The following table collects elastic constant C13, elastic constant C33 and density for 6 crystals of three elements. These are calculated values, obtained with vdW-DF-C09 using SIESTA.

```
crystal  structure  C13 (GPa)  C33 (GPa)  density (g/cm³)
MoSnS4       P-6m2      15.54       60.2            4.865
SrInSn    P6_3/mmc      23.50       42.3            5.806
CdH2O2       P-3m1      34.02       71.9            5.104
PtSeS        P-3m1      41.41       39.3            8.946
In2SbN       P-4m2      62.99       68.8            6.232
InBN2         P3m1     102.67      530.6            6.025
```

If we compare the elastic constant C13 with the density, we see a general tendency for a higher elastic constant C13 to come with a higher density. InBN2 and PtSeS are one example that goes against this tendency. InBN2 has the higher elastic constant C13 (102.67 GPa against 41.41 GPa), but its density is lower: 6.025 g/cm³ against 8.946 g/cm³. Among the crystals in the table, PtSeS has the highest density (8.946 g/cm³), and MoSnS4 has the lowest density (4.865 g/cm³).